### Crystals that contain lanthanum: calculated densities of states near the Fermi level

For 12 crystals that contain lanthanum, the table reports densities of states near the Fermi level as obtained from calculations with PBE. These calculations were carried out in SIESTA. The geometries used here come from an earlier relaxation with PBEsol. Unlike the other columns, the mean atomic mass comes from the formula alone.

\begin{tabular}{lrr}
\hline
crystal & DOS within 0.2 eV of the Fermi level (states/eV per atom) & mean atomic mass (u) \\
\hline
LaC2 (I4/mmm) & 0.327 & 54.31 \\
LaNiBP (P4/nmm) & 0.346 & 59.85 \\
LaPt2SiGe (Pmm2) & 0.531 & 125.96 \\
La2CCl (R-3m) & 0.382 & 81.32 \\
LaRh2Ge2 (I4/mmm) & 0.538 & 98.00 \\
La2NiSiS6 (P4/mmm) & 0.325 & 55.70 \\
SrLaFe2O6 (R32) & 0.327 & 43.42 \\
NaLaZn2Ag2 (Cm) & 0.607 & 84.73 \\
La2VFeO6 (P4/mmm) & 0.451 & 48.06 \\
RbLaGe2O6 (P4/mmm) & 0.012 & 46.56 \\
La2AlNiO6 (P4/mmm) & 0.100 & 45.95 \\
LaMg4Si3 (P4/mmm) & 0.301 & 40.05 \\
\hline
\end{tabular}

Across the table, the density of states near the Fermi level is highest for NaLaZn2Ag2 and lowest for RbLaGe2O6. The two values are 0.607 states/eV per atom and 0.012 states/eV per atom. The data show a tendency for the density of states near the Fermi level and the mean atomic mass to move together. A crystal with a higher density of states near the Fermi level mostly has a higher mean atomic mass.

The trend does not hold for SrLaFe2O6 relative to RbLaGe2O6. The density of states near the Fermi level is higher for SrLaFe2O6 (0.327 states/eV per atom) than for RbLaGe2O6 (0.012 states/eV per atom). The mean atomic mass of SrLaFe2O6 (43.42 u) is nonetheless lower than that of RbLaGe2O6 (46.56 u). A mean density of states near the Fermi level of 0.223 states/eV per atom is found for the 4 crystals that contain oxygen. The other crystals give a mean of 0.420 states/eV per atom.